Below, the table shows the density of states near the Fermi level, density and mean nearest-neighbour distance of 7 crystals of space group P6_3/mmc, as we calculate them with MS-B86bl in VASP 6.6.1. We obtain the mean atomic mass from the formula, not from the calculations.

```
crystal,DOS within 0.2 eV of the Fermi level (states/eV per atom),density (g/cm³),mean nearest-neighbour distance (Å),mean atomic mass (u)
Al3Co,0.21,4.15,2.42,35.0
TiN,0.49,4.55,2.03,30.9
Al3Rh,0.21,4.96,2.51,46.0
ZrP,0.28,5.43,2.62,61.1
Al3Pt,0.44,7.18,2.52,69.0
Cu,0.31,9.22,2.52,63.5
HfP,0.25,9.74,2.58,104.7
```

Most crystals follow one pattern here: the higher the mean atomic mass, the larger the mean nearest-neighbour distance. The trend breaks for Al3Pt and ZrP. Although the mean atomic mass of Al3Pt is higher (69.0 u, compared with 61.1 u for ZrP), the mean nearest-neighbour distance of Al3Pt is smaller (2.52 Å, compared with 2.62 Å). The largest mean nearest-neighbour distance we find is that of ZrP, 2.62 Å, and the smallest mean nearest-neighbour distance is that of TiN, 2.03 Å.